# Notes on crystals that contain cadmium: degree of spin polarisation near the Fermi level and net spin moment per atom

Below you find the degree of spin polarisation near the Fermi level and net spin moment per atom for 6 crystals that contain cadmium. The numbers are calculated values. We used WC in FLEUR MaX-R8.1. The geometry of each crystal was relaxed earlier, using PBE.

| crystal | degree of spin polarisation (%) | net moment per atom (μB) |
|---|---|---|
| SmCd (CsCl type) | 85.0 | 3.01 |
| Cd3CoAgRu3 (P4mm) | 5.3 | 0.31 |
| Cd3CoAgPt3 (P4mm) | 57.2 | 0.22 |
| Ba2CdOsO6 (Fm-3m) | 95.5 | 0.20 |
| Cd3CoAgAu3 (P4mm) | 47.0 | 0.17 |
| Cd3CoCu3Ag (P4mm) | 39.0 | 0.17 |

Ba2CdOsO6 has the highest degree of spin polarisation near the Fermi level in the table, at 95.5 %. Cd3CoAgRu3 has the lowest degree of spin polarisation near the Fermi level, at 5.3 %. There is no clear link between the degree of spin polarisation near the Fermi level and the net spin moment per atom here.